## Table of band gap, density, minimum optical phonon frequency and volume per atom for crystals of two elements

The table below lists the band gap, density, minimum optical phonon frequency and volume per atom of 9 crystals of two elements, as calculated with optB86b-vdW in VASP 6.6.1.

\begin{tabular}{lrrrrr}
\hline
crystal & structure & band gap (eV) & density (g/cm³) & min. optical phonon at Γ (cm⁻¹) & volume per atom (Å³) \\
\hline
WSe2 & P6\_3/mmc & 1.0 & 9.168 & 22 & 20.64 \\
MoS2 & P6\_3/mmc & 0.9 & 4.964 & 33 & 17.85 \\
MoSe2 & P6\_3/mmc & 0.8 & 6.853 & 26 & 20.51 \\
Na3As & P6\_3/mmc & 0.2 & 2.408 & 58 & 24.81 \\
Mg3Sb2 & P-3m1 & 0.1 & 4.014 & 73 & 26.18 \\
Na3Bi & P6\_3/mmc & 0.0 & 3.765 & 34 & 30.65 \\
TaAl3 & I4/mmm & 0.0 & 6.870 & 158 & 15.83 \\
In2Sn & antifluorite & 0.0 & 6.224 & 89 & 30.98 \\
TaC & P6\_3/mmc & 0.0 & 12.237 & 172 & 13.09 \\
\hline
\end{tabular}

As the minimum optical phonon frequency increases, the band gap mostly decreases. Not every pair follows this pattern. For Mg3Sb2 the minimum optical phonon frequency is 73 cm⁻¹ and for Na3Bi it is 34 cm⁻¹, so Mg3Sb2 has the higher minimum optical phonon frequency, yet the band gap of Mg3Sb2, 0.1 eV, is larger than the 0.0 eV of Na3Bi.